We calculate the maximum atomic spin moments of 16 crystals that contain cobalt with r2SCAN in VASP, and the following table reports the results. All structures enter these calculations after a prior relaxation with PBE+U. The mean atomic mass does not come from the calculations. It follows directly from the formula.

| crystal | mean atomic mass (u) | max. spin moment of an atom (μB) |
|---|---|---|
| CoAgP2O7 (P2_1) | 31.0 | 2.92 |
| Mn5CoO8 (C2/m) | 33.0 | 4.46 |
| Mn3CoGeO7 (P6_3) | 34.0 | 4.35 |
| Ba4Sc2Co2O9 (Fmmm) | 53.0 | 2.42 |
| CdCo2O3 (P2_1/m) | 46.4 | 2.55 |
| CoNiCuO4 (Pnma) | 35.0 | 2.91 |
| SrCa2Co2O6 (I4/mmm) | 34.7 | 2.71 |
| Ca4Co6O13 (Fmm2) | 31.4 | 2.87 |
| Ba2CoWO6 (Fm-3m) | 61.3 | 2.70 |
| KNb2CoO7 (Pmc2_1) | 36.0 | 2.93 |
| RbCo2F5 (Imma) | 37.3 | 2.75 |
| MnCoF4 (P-4m2) | 31.6 | 4.63 |
| Rb2KCo2O4 (Fdd2) | 43.5 | 2.79 |
| CoCu6O4 (P4_2/nmc) | 45.8 | 2.59 |
| FeCo3P4O16 (Pm) | 25.5 | 4.16 |
| K2LiCoF6 (I4/mmm) | 25.8 | 3.23 |

Among these crystals, MnCoF4 has the largest maximum atomic spin moment, 4.63 μB, and Ba4Sc2Co2O9 the smallest, 2.42 μB. The table shows a general tendency for the maximum atomic spin moment to drop as the mean atomic mass grows. Mn3CoGeO7 and CoAgP2O7 depart from the trend. With a mean atomic mass of 34.0 u, Mn3CoGeO7 exceeds CoAgP2O7 (31.0 u), yet the maximum atomic spin moment of Mn3CoGeO7, 4.35 μB, is larger than that of CoAgP2O7, 2.92 μB. Consider Ca4Co6O13 and MnCoF4. Their mean atomic mass nearly coincides at 31.4 u and 31.6 u, while the maximum atomic spin moment takes the distinct values 2.87 μB and 4.63 μB. If we separate the 3 crystals that contain manganese from the rest, their mean maximum atomic spin moment is 4.48 μB, against 2.89 μB for the remainder.

The calculations say nothing about whether all of these crystals can be made. Some of them are purely hypothetical.